## Calculated density, density of states near the Fermi level and mean nearest-neighbour distance of crystals of space group Pmm2

I've put the density, density of states near the Fermi level and mean nearest-neighbour distance of 8 crystals of space group Pmm2 into the table below. The figures come from PBEsol calculations run in VASP.

| crystal | density (g/cm³) | DOS within 0.2 eV of the Fermi level (states/eV per atom) | mean nearest-neighbour distance (Å) |
|---|---|---|---|
| CoNi2Pt | 13.1 | 1.34 | 2.50 |
| DyZrHf2 | 11.0 | 2.39 | 3.14 |
| FeNi2Pd | 9.9 | 0.79 | 2.50 |
| Fe2Co2Ni3Pd | 9.5 | 0.75 | 2.47 |
| Zr3Nb3Ga2 | 7.8 | 1.28 | 2.69 |
| Al2In2PN3 | 5.0 | 0.08 | 2.05 |
| AlGaB2As4 | 4.7 | 0.31 | 2.27 |
| Al3BAs2N2 | 4.1 | 0.20 | 1.94 |

Of all the crystals here, DyZrHf2 has the largest mean nearest-neighbour distance (3.14 Å) and Al3BAs2N2 the smallest (1.94 Å). In most cases a higher density of states near the Fermi level goes with a larger mean nearest-neighbour distance, although there are exceptions. Take CoNi2Pt and Zr3Nb3Ga2, which do not fit: the density of states near the Fermi level of CoNi2Pt is higher (1.34 states/eV per atom, against 1.28 states/eV per atom for Zr3Nb3Ga2), whilst its mean nearest-neighbour distance is smaller (2.50 Å, against 2.69 Å).